Crystals of space group Fm-3m that contain chlorine: volume per atom, formation energy and density

The table below contains 7 crystals of space group Fm-3m that contain chlorine. For each of them it gives the volume per atom, formation energy and density, which were calculated with RPBE using SIESTA 5.4.2.

| crystal | volume per atom (Å³) | formation energy (eV/atom) | density (g/cm³) |
|---|---|---|---|
| TiNbCl6 | 28.7 | -1.3670 | 2.6 |
| HfNbCl6 | 30.3 | -1.4039 | 3.3 |
| ZrNbCl6 | 30.6 | -1.4503 | 2.7 |
| Cs2CdHgCl6 | 31.7 | -1.6299 | 4.2 |
| Cs2LiLaCl6 | 33.5 | -2.3936 | 3.1 |
| Cs2NaLaCl6 | 36.3 | -2.4119 | 2.9 |
| Cs2LaTlCl6 | 41.6 | -2.2263 | 3.3 |

Of all crystals in the table, Cs2LaTlCl6 has the largest volume per atom (41.6 Å³) and TiNbCl6 the smallest (28.7 Å³). In most cases, a crystal whose volume per atom is larger has a formation energy that is lower, although there are exceptions. Not every pair follows the trend. Cs2LaTlCl6, whose volume per atom is larger than that of Cs2LiLaCl6 (41.6 Å³ versus 33.5 Å³), has a formation energy of -2.2263 eV/atom, which is higher than the -2.3936 eV/atom found for Cs2LiLaCl6.

The densities here are likely slightly too low, since RPBE usually gives volumes slightly larger than measured.